Listed below are 19 crystals that contain silicon together with their basal-plane product of resistivity and mean free path and density of states near the Fermi level, each obtained from a PBEsol calculation in the unnamed plane-wave code.

| crystal | basal-plane product of resistivity and mean free path (×10⁻¹⁶ Ω m²) | DOS within 0.2 eV of the Fermi level (states/eV per atom) |
|---|---|---|
| MoSiGe (P4/nmm) | 60.27 | 0.13 |
| WMoSi3Ge (P4mm) | 56.14 | 0.10 |
| SrZnSi (P6_3/mmc) | 38.91 | 0.25 |
| BaZnSi (P6_3/mmc) | 33.57 | 0.34 |
| TiNiSi4 (R-3m) | 25.30 | 0.34 |
| SrSi2 (I4_1/amd) | 21.73 | 0.27 |
| ScIrSi3 (I4mm) | 19.20 | 0.31 |
| SrAlSi (P-6m2) | 16.29 | 0.41 |
| HfNiRuSi2 (I-4m2) | 15.81 | 0.45 |
| CoNiSi4 (P4/mmm) | 14.00 | 0.18 |
| NaSiSn (P4/nmm) | 13.70 | 0.30 |
| HfTaSi (P4/nmm) | 13.53 | 0.41 |
| YSi2 (R-3m) | 13.17 | 0.43 |
| Ni2Si (I4/mmm) | 12.71 | 0.41 |
| HfNbSi2 (R-3m) | 11.88 | 0.55 |
| WMoSiB (P3m1) | 9.74 | 0.67 |
| CdCuSi (P6_3/mmc) | 8.73 | 0.39 |
| PdSiGe (P4/nmm) | 7.92 | 0.48 |
| YSi2 (P6/mmm) | 6.80 | 0.60 |

Crystals with a higher density of states near the Fermi level tend, on the whole, to have a smaller basal-plane product of resistivity and mean free path. BaZnSi and CoNiSi4 illustrate an exception: the density of states near the Fermi level of BaZnSi (0.34 states/eV per atom) is higher than that of CoNiSi4 (0.18 states/eV per atom), but the basal-plane product of resistivity and mean free path of BaZnSi (33.57 ×10⁻¹⁶ Ω m²) is larger than that of CoNiSi4 (14.00 ×10⁻¹⁶ Ω m²). Of the crystals listed, MoSiGe has the largest basal-plane product of resistivity and mean free path, at 60.27 ×10⁻¹⁶ Ω m², and YSi2 (P6/mmm) the smallest basal-plane product of resistivity and mean free path, at 6.80 ×10⁻¹⁶ Ω m². Averaged over the 3 crystals that contain molybdenum, the basal-plane product of resistivity and mean free path is 42.05 ×10⁻¹⁶ Ω m². For the remaining crystals the average is 17.08 ×10⁻¹⁶ Ω m².

Calculations of this sort leave open whether each of these crystals can be made. Some have so far existed only on paper.